# Crystals that contain oxygen compared by volume per atom and band gap

This table summarises the volume per atom and band gap of 15 crystals that contain oxygen. The values are not measured but were calculated with optPBE-vdW in VASP.

| crystal | structure | volume per atom (Å³) | band gap (eV) |
|---|---|---|---|
| Hf4C3O | Cmmm | 12.486 | 0.0 |
| HgO | CsCl type | 14.031 | 0.0 |
| CO | zinc blende | 10.580 | 0.0 |
| ZnO | CsCl type | 9.835 | 0.0 |
| CdO | CsCl type | 12.786 | 0.0 |
| H9C14NO | P2_1/c | 9.634 | 0.6 |
| HfCdO3 | I4/mcm | 13.110 | 1.2 |
| CdGeO3 | R-3 | 11.908 | 1.4 |
| ZrSn3O8 | Cm | 14.815 | 1.7 |
| ZnGeO3 | R-3 | 10.380 | 2.1 |
| LuCuO2 | R-3m | 15.023 | 2.4 |
| YCuO2 | R-3m | 15.735 | 2.7 |
| Ba2ZrSnO6 | Fm-3m | 14.878 | 3.8 |
| HfO2 | Pca2_1 | 11.309 | 4.4 |
| BeO | P4_2/mnm | 7.341 | 7.2 |

Of the crystals in the table, 3 contain carbon. Their mean band gap is 0.2 eV, while that of the remaining crystals is 2.2 eV. The band gap and the volume per atom show no discernible correlation here.